**Films that contain selenium: minimum direct gap and electron affinity**

This section treats 11 films that contain selenium. The table gives their minimum direct gap and electron affinity, each computed with LDA in GPAW. Before these calculations, we relax the crystal structures with PBE.

| crystal | crystal structure | film | minimum direct gap (eV) | electron affinity (eV) |
|---|---|---|---|---|
| BiSeCl(010) | Pnma | 4.2 Å | 2.278 | 3.86 |
| Mg4Te3Se(11-20) | P3m1 | 11.3 Å | 2.268 | 3.82 |
| Si5Se2S8(110) | – | 10 Å, Se at the surface | 2.099 | 4.10 |
| Zn3TeSeS(010) | Cm | 6.1 Å | 1.908 | 3.97 |
| Bi2SeO2(101) | I4/mmm | 3.7 Å | 1.796 | 3.84 |
| ZnSe(110) | zinc blende | 14.2 Å | 1.385 | 4.52 |
| CdSe(10-10) | wurtzite | 15.2 Å | 0.870 | 5.10 |
| Zn2Hg3Te4Se(010) | Cm | 9.0 Å | 0.834 | 4.48 |
| Sr3Cd3Ge3Te8Se4(100) | – | 13 Å, Se at the surface | 0.667 | 4.93 |
| Sn3Te2Se(11-20) | P-3m1 | 8.9 Å | 0.620 | 4.26 |
| Hg3TeSe2(110) | – | 7 Å, Se at the surface | 0.480 | 5.11 |

Among these crystals, BiSeCl(010) has the largest minimum direct gap, 2.278 eV, and Hg3TeSe2(110) the smallest, 0.480 eV. The electron affinity and the minimum direct gap largely run against each other: where the electron affinity is larger, the minimum direct gap is usually smaller. CdSe(10-10) and Sn3Te2Se(11-20) depart from the trend. With an electron affinity of 5.10 eV, CdSe(10-10) exceeds Sn3Te2Se(11-20) (4.26 eV), yet the minimum direct gap of CdSe(10-10), 0.870 eV, is larger than that of Sn3Te2Se(11-20), 0.620 eV.